# Formation energy, density and volume per atom calculated for crystals that contain lead

The formation energy, density and volume per atom of 19 crystals that contain lead, calculated at the SevenNet-l3i5 level with SevenNet 0.13.0, are listed in the table. The mean atomic mass is not a calculated result but follows directly from the chemical formula.

```
crystal        structure  mean atomic mass (u)  formation energy (eV/atom)  density (g/cm³)  volume per atom (Å³)
PbBi              P4/mmm                208.09                        0.03             10.8                  32.0
Ba2SnPbSe6        P4/mmm                107.44                       -0.82              5.7                  31.4
PbS2              I4/mcm                 90.44                       -0.30              6.2                  24.3
InPb2BiO6          Fm-3m                 83.42                       -1.01              9.1                  15.3
HfRuPb2O6          Fm-3m                 79.00                       -1.75              9.8                  13.4
SnPbSO2             Amm2                 77.99                       -0.86              7.4                  17.4
Sn2Pb4Sb2O13        Imm2                 72.27                       -1.45              8.1                  14.8
NbSnPb2O6         P4/mmm                 72.20                       -1.64              8.5                  14.0
TiPbN2              R-3m                 70.77                       -0.44              8.8                  13.4
SiPbC2            P6_3mc                 64.83                        0.84              7.7                  14.0
ZrTi2Pb3O9        P4/mmm                 63.50                       -2.30              7.9                  13.4
BaZrNbPbO6         F-43m                 62.47                       -2.56              7.1                  14.7
SrNb2PbO6         P4/mmm                 57.66                       -2.35              7.0                  13.8
Sr2ZrPbO6         P4/mmm                 56.97                       -2.40              6.2                  15.2
HfSi3Pb2N8            Pm                 56.37                       -0.32              6.7                  13.9
ZrTiSnPbO6          Pmm2                 56.10                       -2.35              6.4                  14.5
Sr2TiPbO6         P4/mmm                 52.63                       -2.34              6.3                  13.9
SrCaTi4Pb2O12     I4/mmm                 46.28                       -2.70              6.3                  12.3
ZnAl2PbO6          P-6m2                 42.25                       -1.47              5.9                  11.9
```

A broad positive correlation between mean atomic mass and volume per atom is observed, with a higher mean atomic mass mostly going together with a larger volume per atom. This tendency is not followed by HfRuPb2O6 and Sr2ZrPbO6. Although the mean atomic mass of HfRuPb2O6 is higher (79.00 u against 56.97 u), its volume per atom of 13.4 Å³ is smaller than the 15.2 Å³ of Sr2ZrPbO6. The largest volume per atom is found for PbBi (32.0 Å³), the smallest for ZnAl2PbO6 (11.9 Å³).

It is not shown by such calculations that all of these crystals can be produced, and several are known only from theory.